Listed below are the minimum direct gaps of 14 crystals of space group Pm. The numbers come from calculations with WC as the method and GPAW as the code. The geometries come from a prior relaxation with PBE, a method other than the one used for the properties. No calculation enters the mean atomic mass, which follows from the composition given by each formula.

\begin{tabular}{lrr}
\hline
crystal & mean atomic mass (u) & minimum direct gap (eV) \\
\hline
Al3BN4 & 18.47 & 4.134 \\
Si3Ge3N8 & 29.59 & 3.117 \\
YAl3N4 & 28.23 & 2.873 \\
ZrHfTi2O8 & 41.12 & 2.033 \\
AlGa5P6 & 46.79 & 1.561 \\
ZrHfGe2O8 & 45.25 & 1.546 \\
HfSiGe3SnN8 & 46.80 & 1.454 \\
Al2Ga3InP6 & 46.98 & 1.453 \\
Cd3PbTe2Se2 & 119.70 & 0.923 \\
MgZn2CdO4 & 41.43 & 0.668 \\
AlIn5P6 & 65.58 & 0.643 \\
HfWO5 & 63.19 & 0.596 \\
Hg3PbTe2Se2 & 152.76 & 0.258 \\
Si5Ge3 & 44.79 & 0.193 \\
\hline
\end{tabular}

In the minimum direct gap column, the top value is found for Al3BN4 and the bottom value for Si5Ge3, 4.134 eV and 0.193 eV respectively. In most pairs of crystals, the one with the larger minimum direct gap has the lower mean atomic mass. The tendency does not hold for Cd3PbTe2Se2 compared with Si5Ge3. With 0.923 eV its minimum direct gap is larger than the 0.193 eV of Si5Ge3, while its mean atomic mass of 119.70 u is higher than 44.79 u. If only the 4 crystals that contain nitrogen are taken, the mean minimum direct gap is 2.895 eV. For the crystals that remain it is 0.987 eV.